## Computed elastic constant C11 and lattice parameter c across crystals with the rutile structure that contain oxygen

Calculations with PET-MAD-S 1.6 in UPET 0.3.1 gave the elastic constant C11 and lattice parameter c of 8 crystals with the rutile structure that contain oxygen, which are listed here.

```
crystal,C11 (GPa),c (Å)
HfO2,283.51,3.2296
SnO2,251.60,3.2060
RuO2,292.26,3.1099
TiO2,278.93,2.9507
NbO2,262.41,2.9115
GeO2,318.80,2.8696
WO2,420.06,2.6867
SiO2,425.35,2.6667
```

The highest elastic constant C11 in the table belongs to SiO2, at 425.35 GPa. The lowest elastic constant C11 belongs to SnO2, at 251.60 GPa. In most cases, a larger lattice parameter c goes with a lower elastic constant C11. The tendency does not hold for HfO2 and NbO2. The lattice parameter c of HfO2 is larger, 3.2296 Å against 2.9115 Å, but its elastic constant C11, 283.51 GPa, is higher than that of NbO2, 262.41 GPa. In the series SiO2 425.35 GPa, GeO2 318.80 GPa, SnO2 251.60 GPa, one element is replaced by the next one down its group, and the elastic constant C11 falls at each step.